Table: band gaps of crystals of space group Cm

For 7 crystals of space group Cm, the table lists band gaps. These are calculated values, obtained with WC in SIESTA. Bear in mind that the structures were relaxed with a different method, r2SCAN, before these runs. Just to be clear, the mean atomic masses are not computed results but are simply derived from the formulae.

| crystal | mean atomic mass (u) | band gap (eV) |
|---|---|---|
| AlGaIn2P4 | 56.28 | 1.225 |
| AlGaIn2As4 | 78.25 | 0.216 |
| Al2InB3SbAs5 | 58.13 | 0.466 |
| TaNbSbAs | 117.63 | 0.000 |
| AlGaIn2Sb4 | 101.67 | 0.000 |
| Zr5HfCN5 | 59.72 | 0.000 |
| SiGe | 50.36 | 0.417 |

- There is a general tendency for the band gap to be smaller where the mean atomic mass is higher.
- AlGaIn2P4 goes against this: its mean atomic mass is higher than that of SiGe (56.28 u against 50.36 u), yet its band gap is larger (1.225 eV against 0.417 eV).
- In AlGaIn2P4 1.225 eV, AlGaIn2As4 0.216 eV, AlGaIn2Sb4 0.000 eV, where only one element moves down its group, the band gap goes down steadily.